Computed electron affinity and minimum direct gap: films with (110) faces

For 11 films with (110) faces, the electron affinity and minimum direct gap were calculated with HSE06@PBE. The calculations were run in GPAW, and the results are collected in the table. The calculations were done on structures that had previously been relaxed with PBE.

```
crystal,crystal structure,film,electron affinity (eV),minimum direct gap (eV)
Na4H3F(110),P4/mmm,4.8 Å,0.9,4.200
SiO2(110),rutile,12.0 Å,3.5,5.886
SiSe2(110),I-42d,6.3 Å,4.0,2.779
Ba2AgSb(110),Heusler,11.8 Å,2.5,0.791
SnSe2(110),I-42d,22.3 Å,4.8,1.963
Na2LiGaAs2(110),Cmce,13.9 Å,3.2,1.350
Ta2O5(110),Cmmm,11.1 Å,3.6,4.668
HfSiO4(110),F-43m,11.7 Å,4.2,2.571
SiGeO4(110),I4_1md,6.5 Å,5.2,4.620
Na2Se(110),antifluorite,4.8 Å,2.1,2.973
TaAlO4(110),C2/m,10.9 Å,2.6,5.763
```

Between minimum direct gap and electron affinity, no clear connection can be made out for these crystals. The mean electron affinity is 2.1 eV for the 3 crystals that contain sodium and 3.8 eV for all others.